# Point defects in crystals that contain cadmium compared by substitution energy, distance to the site's neighbours and change in volume per atom

Below are 10 point defects in crystals that contain cadmium with their substitution energy, distance to the site's neighbours and change in volume per atom, all computed with PBEsol using the unnamed plane-wave code.

```
crystal	crystal structure	defect	substitution energy (eV)	mean distance to neighbours (Å)	change in volume (%)
CdTe	P3_121	Bi-doped, cell of 24 atoms	1.52	2.831	0.53
CdGeP2	I-42d	Cl-doped, cell of 32 atoms	0.19	2.740	1.59
CdHg4Te5	I-4m2	Ag-doped, cell of 30 atoms	0.56	2.727	-1.14
Zn3Cd2Se4S	R3m	Mg-doped, cell of 40 atoms	-1.48	2.479	-0.41
Sc6InCd	P-6m2	Ta-doped, cell of 24 atoms	0.91	3.080	-1.49
CdCu2SiTe4	I-42m	Bi-doped, cell of 32 atoms	1.17	2.681	0.46
Zn2CdHgS4	P3m1	Cu-doped, cell of 32 atoms	1.60	2.302	-1.07
ZnCd2Hg3Te3S3	Cm	Se-doped, cell of 36 atoms	-0.05	2.430	0.71
CdSe	wurtzite	Sn-doped, cell of 36 atoms	3.27	2.802	1.58
BaCd2P2	P-3m1	S-doped, cell of 30 atoms	-0.41	2.779	0.54
```

No consistent trend links distance to the site's neighbours and substitution energy in these data. Ta-doped Sc6InCd has the largest distance to the site's neighbours in the table (3.080 Å), and Cu-doped Zn2CdHgS4 has the smallest distance to the site's neighbours (2.302 Å). Close in distance to the site's neighbours (2.802 Å, 2.779 Å), Sn-doped CdSe and S-doped BaCd2P2 are clearly apart in substitution energy (3.27 eV, -0.41 eV). The energies refer to neutral defects and to atoms taken from or returned to the pure elements.